This table collects calculated band gaps for 9 crystals that contain chlorine. The method throughout is RPBE, and the program is GPAW 26.7.0. The crystal structures were relaxed beforehand with PBEsol, a different method from the one used for the values here. The mean atomic mass is given from the formula of each crystal. No calculation of the structure enters it.

| crystal | structure | band gap (eV) | mean atomic mass (u) |
|---|---|---|---|
| Li2BrCl | P3m1 | 5.5 | 32.31 |
| MgCl2 | rutile | 4.7 | 31.74 |
| ZnCl2 | Pna2_1 | 4.3 | 45.43 |
| BaCSNCl | P2_1/m | 4.2 | 46.17 |
| CsBr2Cl | P4/mmm | 1.8 | 82.04 |
| Cs2InAgCl6 | Fm-3m | 1.0 | 70.12 |
| Ag2BrCl | Amm2 | 0.6 | 82.77 |
| Sb2PClO | P4/nmm | 0.0 | 65.19 |
| Au2BrCl | Amm2 | 0.0 | 127.32 |

The band gap and the mean atomic mass tend to run in opposite directions here. Where the band gap is larger, the mean atomic mass is mostly lower. CsBr2Cl and Sb2PClO show an exception. The band gap is larger for CsBr2Cl (1.8 eV, against 0.0 eV for Sb2PClO), yet the mean atomic mass of CsBr2Cl is higher: 82.04 u against 65.19 u.